### Calculated heat capacity at 300 K, elastic constant C13 and entropy at 298 K of crystals of space group P6_3/mmc that contain arsenic

For 10 crystals of space group P6_3/mmc that contain arsenic, the heat capacity at 300 K, elastic constant C13 and entropy at 298 K below were calculated with PBEsol in VASP 6.6.1. The mean atomic mass follows directly from the formula and is not a calculated value.

| crystal | isobaric heat capacity at 300 K (J/(K·mol of atoms)) | C13 (GPa) | mean atomic mass (u) | entropy at 298 K (J/(K·mol of atoms)) |
|---|---|---|---|---|
| BaAuAs | 24.9 | 33.5 | 136 | 47 |
| Rb3As | 26.0 | 4.4 | 83 | 58 |
| KZnAs | 24.5 | 9.4 | 60 | 39 |
| Nb2BAs | 20.8 | 147.4 | 68 | 22 |
| K3As | 25.5 | 4.7 | 48 | 49 |
| BaLiAs | 23.6 | 24.2 | 73 | 37 |
| Nb2SiAs | 22.6 | 134.8 | 72 | 27 |
| Li2CuAs | 22.5 | 12.0 | 38 | 28 |
| KHgAs | 25.1 | 9.1 | 105 | 48 |
| Nb2AsC | 21.1 | 176.1 | 68 | 23 |

Crystals with a higher entropy at 298 K mostly have a lower elastic constant C13. Compare BaAuAs and Li2CuAs: BaAuAs has the higher entropy at 298 K (47 J/(K·mol of atoms), 28 J/(K·mol of atoms)), but the higher elastic constant C13 (33.5 GPa, 12.0 GPa). At 176.1 GPa, the elastic constant C13 of Nb2AsC is the highest. At 4.4 GPa, that of Rb3As is the lowest.